# Calculated density and volume per atom of crystals of two elements

For 9 crystals of two elements, the density and volume per atom were calculated with PBEsol. The calculations were performed with the unnamed code, and the results are collected in the table. The column for the mean atomic mass contains no calculated results, since this quantity is determined by the formula.

```
crystal              density (g/cm³)  mean atomic mass (u)  volume per atom (Å³)
Fe2Si (I4/mmm)                     7                  46.6                 10.38
MgO (P3m1)                         3                  20.2                 11.93
TiCr2 (cubic Laves)                6                  50.6                 12.98
NiS2 (Pnnm)                        5                  40.9                 14.40
MoSe (NiAs type)                   9                  87.5                 16.36
Mo3S4 (R-3)                        5                  59.4                 18.67
TiSb (NiAs type)                   7                  84.8                 21.31
In2Se3 (P-3m1)                     6                  93.3                 25.83
CsGa (Fd-3m)                       5                 101.3                 32.83
```

In general, a larger volume per atom is accompanied by a higher mean atomic mass. Counter to this tendency, the mean atomic mass of MgO (20.2 u) is lower than that of Fe2Si (46.6 u), even though the volume per atom of MgO is larger (11.93 Å³ vs 10.38 Å³). The volume per atom is largest for CsGa (32.83 Å³) and smallest for Fe2Si (10.38 Å³).